# Calculated minimum direct gap, ionisation energy and electron affinity of films with (001) faces that contain oxygen

Using GPAW 26.7.0 at the WC level, we obtained the minimum direct gap, ionisation energy and electron affinity of 7 films with (001) faces that contain oxygen, as listed below. Each structure had been relaxed with r2SCAN before the present calculations.

```
crystal	crystal structure	film	minimum direct gap (eV)	ionisation energy (eV)	electron affinity (eV)
YAsO4(001)	I4_1/a	11.1 Å	3.895	7.3	3.474
TiO2(001)	Pnma	18.1 Å	2.643	6.6	4.095
GeO2(001)	P4_12_12	18.0 Å	2.255	8.0	5.753
BeO(001)	P4_2/mnm	8.1 Å	5.996	6.8	0.774
CsReO4(001)	I4_1/amd	14.7 Å	4.190	7.4	3.206
ZrTiO4(001)	P2_1	15.3 Å	2.526	3.9	1.421
MgGeO3(001)	Pnma	7.4 Å	1.869	6.7	4.813
```

Crystals with a larger electron affinity tend to have a smaller minimum direct gap. Exceptions do occur. YAsO4(001) has a larger electron affinity than ZrTiO4(001) (3.474 eV against 1.421 eV), yet its minimum direct gap is larger (3.895 eV against 2.526 eV).